Here are the calculated formation energy, mean nearest-neighbour distance and density for 12 crystals that contain niobium, obtained with LDA in SIESTA. The mean atomic masses are taken from the formulas and were not calculated. Calculated with LDA, volumes are usually slightly smaller than measured, so the densities are slightly higher than measured.

```
crystal    structure  formation energy (eV/atom)  mean nearest-neighbour distance (Å)  density (g/cm³)  mean atomic mass (u)
Li8NbO6          R-3                      -2.327                                 1.90             3.24                 16.29
TiNbIr2O8       Imm2                      -2.277                                 1.93             8.49                 54.43
Hf2NbVO8        Cmm2                      -3.415                                 1.98             7.68                 52.40
NaNbO3        P4/mbm                      -2.883                                 2.07             4.71                 32.78
Rb2NbBiO6      Fm-3m                      -2.121                                 2.18             6.84                 56.88
TaNbN2            C2                      -1.768                                 2.19            11.94                 75.47
Nb3WC4         Pm-3m                      -0.449                                 2.20             9.93                 63.83
TaNbC2          C2/m                      -0.709                                 2.21            11.39                 74.47
NbW3Se4S4         Pm                      -0.886                                 2.44             8.09                 90.71
NbVTeS3         P3m1                      -1.012                                 2.45             5.34                 61.27
Nb2AsP            Cm                      -0.919                                 2.53             7.47                 72.93
NbWTe2SeS       P3m1                      -0.552                                 2.58             8.13                107.16
```

As a tendency, a higher mean atomic mass goes with a higher formation energy. Not every pair follows the tendency. TaNbN2 has a higher mean atomic mass than Nb3WC4 (75.47 u against 63.83 u), yet its formation energy of -1.768 eV/atom is lower than the -0.449 eV/atom of Nb3WC4.

Nb3WC4 has the highest formation energy in the table (-0.449 eV/atom). The lowest formation energy belongs to Hf2NbVO8 (-3.415 eV/atom). Of the crystals, 5 contain oxygen. Their mean formation energy is -2.605 eV/atom, that of the others -0.899 eV/atom.